Table of volume per atom and density for crystals of space group P6/mmm that contain caesium

Calculations with PBE in the unnamed plane-wave code gave the volume per atom and density listed here for 8 crystals of space group P6/mmm that contain caesium. The mean atomic mass is not a calculated result but follows from the formula.

```
crystal   volume per atom (Å³)  mean atomic mass (u)  density (g/cm³)
Cs                       121.2                   133            1.821
Cs2Mg                     67.1                    97            2.394
CsSc                      58.2                    89            2.537
Cs3Pb2S3                  66.5                   114            2.840
Cs3N                      46.5                   103            3.683
Cs3LaF2                   38.1                    96            4.180
CsGe3                     28.4                    88            5.126
Cs2Ru                     36.3                   122            5.594
```

- Across the table, the volume per atom tends to be smaller in crystals whose density is higher.
- Cs3Pb2S3 and CsSc go against this tendency. The density of Cs3Pb2S3 is higher (2.840 g/cm³ against 2.537 g/cm³), yet its volume per atom is larger: 66.5 Å³ against 58.2 Å³.
- Cs3Pb2S3 has the larger volume per atom yet is the denser of the two. Its atoms are heavier on average, 114 u against 89 u for CsSc. Since density is mean atomic mass divided by volume per atom, this difference in mass accounts for the higher density.
- At 5.594 g/cm³, the density of Cs2Ru is the highest in the table. The lowest is that of Cs, at 1.821 g/cm³.